**Volume per atom, density and band gap across crystals of space group Pmm2**

Take 9 crystals of space group Pmm2. Their volume per atom, density and band gap were worked out with r2SCAN+D4 in VASP, and that is what the table shows.

| crystal | volume per atom (Å³) | density (g/cm³) | band gap (eV) |
|---|---|---|---|
| CdHg3Te3S | 32.53 | 7.203 | 0.00 |
| CdHgI2Br2 | 37.27 | 5.396 | 1.86 |
| AlGaIn2As4 | 25.24 | 5.149 | 0.80 |
| CsGaSeO | 25.17 | 4.907 | 0.00 |
| ZnCdI2Br2 | 34.72 | 4.714 | 2.47 |
| AlGaIn2As2P2 | 23.90 | 4.673 | 1.21 |
| AlInAsP | 23.92 | 4.299 | 1.48 |
| Mg3CdTe3S | 30.51 | 4.084 | 2.00 |
| Al7GaN8 | 10.45 | 3.681 | 3.79 |

Of all the crystals here, the volume per atom is largest for CdHgI2Br2 (37.27 Å³) and smallest for Al7GaN8 (10.45 Å³). The volume per atom and the density go the same way on the whole, in that the larger the one, the higher the other, as a rule rather than without fail. The tendency does not hold for every pair. ZnCdI2Br2 has the larger volume per atom (34.72 Å³ against 25.24 Å³ for AlGaIn2As4), yet its density of 4.714 g/cm³ is lower than that of AlGaIn2As4, at 5.149 g/cm³. It helps to remember that density is the mean atomic mass over the volume per atom, and if the mass is in u and the volume in Å³, a factor of 1.6605 turns the result into g/cm³. The 4 crystals that contain cadmium have a mean volume per atom of 33.76 Å³, while the others average 21.74 Å³.